Estimated Vickers hardness, elastic constant C44 and longitudinal speed of sound of elemental crystals

Here we look at 6 elemental crystals. The table shows their estimated Vickers hardness, elastic constant C44 and longitudinal speed of sound. We calculated these values with PBEsol, using GPAW.

```json
[
  {"crystal": "Sn", "structure": "P6_3/mmc", "estimated Vickers hardness (GPa)": 3.51, "C44 (GPa)": 18.80, "longitudinal speed of sound (km/s)": 3.61},
  {"crystal": "Si", "structure": "P6_3/mmc", "estimated Vickers hardness (GPa)": 9.10, "C44 (GPa)": 47.02, "longitudinal speed of sound (km/s)": 8.66},
  {"crystal": "Si", "structure": "diamond", "estimated Vickers hardness (GPa)": 9.24, "C44 (GPa)": 73.17, "longitudinal speed of sound (km/s)": 8.70},
  {"crystal": "C", "structure": "P6_3/mmc", "estimated Vickers hardness (GPa)": 80.86, "C44 (GPa)": 462.46, "longitudinal speed of sound (km/s)": 18.13},
  {"crystal": "C", "structure": "R-3", "estimated Vickers hardness (GPa)": 75.95, "C44 (GPa)": 482.77, "longitudinal speed of sound (km/s)": 17.14},
  {"crystal": "C", "structure": "diamond", "estimated Vickers hardness (GPa)": 79.64, "C44 (GPa)": 573.80, "longitudinal speed of sound (km/s)": 18.03}
]
```

The elastic constant C44 is highest for C (diamond). Its value is 573.80 GPa. The elastic constant C44 is lowest for Sn. Its value is 18.80 GPa. Now compare the elastic constant C44 with the estimated Vickers hardness. Crystals with a higher elastic constant C44 mostly have a higher estimated Vickers hardness as well. This is a tendency, not a strict rule. The trend has exceptions, and C (R-3) and C (P6_3/mmc) are one example. C (R-3) has a higher elastic constant C44 than C (P6_3/mmc) (482.77 GPa versus 462.46 GPa). Still, the estimated Vickers hardness of C (R-3) is lower (75.95 GPa versus 80.86 GPa).